Calculated volume per atom, maximum zone-centre phonon frequency without LO shift and minimum optical phonon frequency of crystals of four elements

This table collects volume per atom, maximum zone-centre phonon frequency without LO shift and minimum optical phonon frequency for 11 crystals of four elements, all obtained from PET-OMAD-S calculations in UPET.

```
crystal	volume per atom (Å³)	max. phonon at Γ, no LO shift (cm⁻¹)	min. optical phonon at Γ (cm⁻¹)
CsLaAsCl (R3m)	34.31	169.41	48.31
Ca2YInTe5 (P2_1)	31.03	212.11	27.19
Ca6As2Br3Cl3 (Pmmm)	27.52	233.53	29.46
In4Sb2AsP (Cm)	30.43	296.07	32.39
ZrTiTaAl5 (P4/mmm)	16.55	314.45	132.90
AlGa3SbAs3 (P3m1)	24.15	334.61	40.54
K4AlAgSn2 (C2/m)	34.28	363.93	29.90
Ba3Zr2Te3S4 (I4mm)	30.79	418.29	22.29
Li2PbBiN (P4mm)	18.96	570.69	-82.39
B4Sb2AsP (Cm)	14.96	732.08	101.95
Si2GeSnO8 (Cmmm)	9.27	855.76	146.73
```

The volume per atom is largest for CsLaAsCl, at 34.31 Å³, and smallest for Si2GeSnO8, at 9.27 Å³. Most crystals with a larger volume per atom show a lower maximum zone-centre phonon frequency without LO shift. Compare K4AlAgSn2 and Ca6As2Br3Cl3. The volume per atom is 34.28 Å³ for K4AlAgSn2 and 27.52 Å³ for Ca6As2Br3Cl3, and the maximum zone-centre phonon frequency without LO shift is 363.93 cm⁻¹ for K4AlAgSn2 and 233.53 cm⁻¹ for Ca6As2Br3Cl3. The crystal with the larger volume per atom thus has the higher maximum zone-centre phonon frequency without LO shift, against the tendency. Likewise, Ba3Zr2Te3S4 and ZrTiTaAl5 do not follow the tendency: although the volume per atom of Ba3Zr2Te3S4 (30.79 Å³) is larger than that of ZrTiTaAl5 (16.55 Å³), the maximum zone-centre phonon frequency without LO shift of Ba3Zr2Te3S4 (418.29 cm⁻¹) is higher than that of ZrTiTaAl5 (314.45 cm⁻¹). Negative entries in the phonon frequency table represent imaginary frequencies. Where these occur, the structure is dynamically unstable as given.